I calculated the elastic constant C11, mean nearest-neighbour distance and Young's modulus of 18 crystals that contain germanium with PET-OMat-S+D3(BJ) in UPET 0.3.1 and list the results in the table below.

```
crystal,C11 (GPa),mean nearest-neighbour distance (Å),Young's modulus (GPa)
GeSn3Se6S2 (P-3m1),99.26,2.661,36.53
Cs2GePbI6 (Fm-3m),45.46,3.242,25.05
Ge5SnN8 (R-3m),435.97,1.948,364.39
Ge3N4 (P6_3/m),291.36,1.842,205.68
MgCdGe2P4 (I-4),106.51,2.381,88.31
Ge3SeS5 (P3m1),134.58,2.434,52.39
ZrPtGe (half-Heusler),226.98,2.661,164.84
GeO2 (P4_12_12),48.16,1.766,50.74
Si3Ge3N8 (R-3m),585.73,1.886,494.23
Ti3Pt3SiGe2 (I-4m2),261.08,2.543,166.31
MgGeN2 (P3m1),240.37,1.880,185.07
Zr2Pt2SiGe (R3m),251.40,2.623,167.37
Si6GeSn5 (P3m1),94.52,2.485,83.03
Ge2Sn2SeS7 (P3m1),126.29,2.518,50.13
HfGeSn3Se5S5 (P3m1),114.92,2.608,46.63
Ba6GeO8 (Fm-3m),136.41,2.390,102.69
Ca6GeO8 (Fm-3m),212.67,2.184,177.04
GeSnSe3S (P3m1),111.98,2.614,50.56
```

In terms of elastic constant C11, Si3Ge3N8 (585.73 GPa) and Cs2GePbI6 (45.46 GPa) mark the two ends of the set. As a rule, though not without exceptions, the crystals with a higher Young's modulus are also those whose elastic constant C11 is higher. An exception is found for Si6GeSn5 and Ge2Sn2SeS7: the Young's modulus of Si6GeSn5 is higher (83.03 GPa against 50.13 GPa), yet its elastic constant C11 is lower (94.52 GPa against 126.29 GPa). Averaged over the 4 crystals that contain nitrogen, the elastic constant C11 is 388.36 GPa. The remaining crystals average 140.73 GPa.